## Table of lattice parameter a and band gap for crystals with the fluorite structure

Lattice parameter a and band gap were calculated for 9 crystals with the fluorite structure with PBE+D3(BJ) in GPAW 26.7.0 and are collected below. Note on mean atomic mass: derived from the formula only.

```
crystal  mean atomic mass (u)  a (Å)  band gap (eV)
GeO2                     34.9  4.794           0.00
AgF2                     48.6  5.411           0.00
CaF2                     26.0  5.471           7.25
SrF2                     41.9  5.822           6.87
CuCl2                    44.8  6.097           0.00
ZrS2                     51.8  6.190           0.00
BaF2                     58.4  6.232           6.72
CuSn2                   100.3  6.406           0.00
BaCl2                    69.4  7.304           5.60
```

Range of lattice parameter a: from 4.794 Å for GeO2 to 7.304 Å for BaCl2. Crystals with a higher mean atomic mass mostly have a larger lattice parameter a as well.

Counterexample: mean atomic mass of AgF2 is higher than that of SrF2 (48.6 u, 41.9 u), yet the lattice parameter a of AgF2 is smaller (5.411 Å, 5.822 Å). Down the group, lattice parameter a rises at each step: CaF2 5.471 Å, SrF2 5.822 Å, BaF2 6.232 Å.